Summary of Poisson's ratio and band gap for crystals of three elements

The table lists the Poisson's ratio and band gap of 10 crystals of three elements, calculated with LDA in CP2K. Unlike the other values, the mean atomic mass was not calculated but taken from the formula.

```
crystal,Poisson's ratio,band gap (eV),mean atomic mass (u)
Sc3AlN4 (P-43m),0.3604,2.50,27
YCuO2 (P6_3/mmc),0.3824,2.77,46
Ca2AsCl (P3m1),0.3767,1.59,48
B3SbAs2 (I-4m2),0.1534,0.87,51
In3BN4 (P-43m),0.3010,0.00,51
Ca2BiCl (P3m1),0.3571,0.89,81
Cd3PbS4 (Pm-3m),0.2993,0.00,84
In2SbP (P-4m2),0.2966,0.00,96
In2SbAs (P-4m2),0.2963,0.00,107
ZnCd2Te3 (Imm2),0.3324,0.83,112
```

The Poisson's ratio and the band gap tend to rise together, with a higher Poisson's ratio usually accompanied by a larger band gap. An exception is seen for In3BN4 and B3SbAs2: In3BN4 has the higher Poisson's ratio of the two (0.3010 against 0.1534), yet its band gap is smaller (0.00 eV against 0.87 eV).